Below are 9 crystals that contain boron. For each, the formation energy and effective hole mass are given. The values come from PBE+D3(BJ) calculations in VASP. A calculated result says nothing about synthesis. Some of these crystals are known only on paper.

```
crystal            formation energy (eV/atom)  hole mass (mₑ)
AlB7N8 (Cmm2)                         -1.1141           1.691
AlB5N6 (P-62m)                        -1.0886           0.922
ScB7N8 (Amm2)                         -0.9660           5.234
ScB7N8 (Cmm2)                         -0.9578           1.957
AlB5N6 (P-6m2)                        -0.7640           1.290
AlB3P2N2 (P2_1/m)                     -0.2868           0.464
Al2B4AsN5 (Amm2)                      -0.2736           0.615
AlGaB2N4 (P-6m2)                      -0.1714           0.549
B4AsN3 (P-6m2)                         0.2324           0.084
```

In most cases a larger effective hole mass goes with a lower formation energy. This is a tendency, not a law. Compare ScB7N8 (Amm2) and AlB7N8. The effective hole mass of ScB7N8 (Amm2) is larger: 5.234 mₑ against 1.691 mₑ. But its formation energy is higher: -0.9660 eV/atom against -1.1141 eV/atom. The effective hole mass is largest for ScB7N8 (Amm2), 5.234 mₑ, and smallest for B4AsN3, 0.084 mₑ. Of the crystals listed, 6 contain aluminium. Mean effective hole mass: 0.922 mₑ. Mean for the remainder: 2.425 mₑ.